For 8 films that contain silicon, electron affinity and minimum direct gap were calculated with HSEsol using VASP. The results are given below. Structural relaxation was performed separately, with PBEsol.

| crystal | crystal structure | film | electron affinity (eV) | minimum direct gap (eV) |
|---|---|---|---|---|
| SiO2(100) | rutile | 18.9 Å | 3.488 | 6.5 |
| Si5Sn(11-20) | P3m1 | 7.9 Å, H-capped | 3.380 | 1.7 |
| TiSiC2(11-20) | P3m1 | 8.1 Å | 2.996 | 1.9 |
| SiGeSn2(11-20) | R3m | 4.3 Å, H-capped | 2.990 | 2.6 |
| SiGeN2O(010) | Cm | 8.9 Å | 4.157 | 3.5 |
| SiGe(100) | Pmma | 7.9 Å, H-capped | 3.163 | 1.8 |
| TiSiN2O(010) | Cc | 8.7 Å | 2.971 | 3.0 |
| Si2Sn(100) | I4_1/amd | 6.1 Å, H-capped | 3.393 | 1.5 |

No clear relation between minimum direct gap and electron affinity is seen in this table. Mean minimum direct gap: 4.3 eV for the 3 crystals that contain oxygen, 1.9 eV for the remaining crystals.